We report the volume per atom and density of 19 crystals of space group Pmm2, calculated at the r2SCAN+D3(BJ) level with the unnamed code.

| crystal | volume per atom (Å³) | density (g/cm³) |
|---|---|---|
| NbW2MoSe8 | 20.79 | 7.91 |
| Zr3TiSe8 | 26.03 | 5.07 |
| AlB3AsN3 | 11.92 | 3.07 |
| AlGa2BAs4 | 24.03 | 4.12 |
| NbW3S8 | 18.24 | 6.83 |
| NbMo3Se8 | 20.77 | 6.75 |
| CdSn5O6 | 16.79 | 6.61 |
| NbMo3S8 | 18.18 | 4.85 |
| In3SbAsP | 29.15 | 5.43 |
| WMo3S8 | 17.92 | 5.62 |
| NbW3Se8 | 20.81 | 8.48 |
| CdSn3O4 | 16.79 | 6.58 |
| TaMo3S8 | 18.20 | 5.51 |
| AlB3PN3 | 11.42 | 2.41 |
| Ti3ReS8 | 18.64 | 4.35 |
| Ta3SbO10 | 13.67 | 7.16 |
| In3As2P | 27.16 | 5.35 |
| Hf3ReS8 | 20.74 | 6.53 |
| ReW3S8 | 17.91 | 7.68 |

The volume per atom is largest for In3SbAsP (29.15 Å³) and smallest for AlB3PN3 (11.42 Å³). The density does not follow the volume per atom in any obvious way here.

In g/cm³, the density equals 1.6605 times the mean atomic mass (in u) divided by the volume per atom (in Å³). The 4 crystals that contain arsenic have a mean volume per atom of 23.07 Å³, compared with 18.46 Å³ for the rest. NbMo3S8 and ReW3S8 have nearly the same volume per atom (18.18 Å³ and 17.91 Å³) but clearly different densities (4.85 g/cm³ and 7.68 g/cm³).